Bulk modulus, mean nearest-neighbour distance and transverse speed of sound of crystals that contain phosphorus from calculation

Using VASP 6.6.1 with BLYP, we calculated the bulk modulus, mean nearest-neighbour distance and transverse speed of sound of 6 crystals that contain phosphorus, and the results are collected in the table.

```
crystal	bulk modulus (GPa)	mean nearest-neighbour distance (Å)	transverse speed of sound (km/s)
BP (wurtzite)	148	1.9837	7.5
GaP (wurtzite)	65	2.4228	3.6
Li2Zn2AsP (P-4m2)	50	2.5711	3.2
LiZnP (half-Heusler)	55	2.5361	3.6
InP (wurtzite)	48	2.6275	2.6
AlP (wurtzite)	75	2.4066	4.7
```

In general, a larger mean nearest-neighbour distance goes with a lower transverse speed of sound in this table. Along the series BP 7.5 km/s, AlP 4.7 km/s, GaP 3.6 km/s, InP 2.6 km/s, only one element changes, moving down its group, and the transverse speed of sound falls at each step. Among all entries, BP shows the highest transverse speed of sound (7.5 km/s) and InP the lowest (2.6 km/s).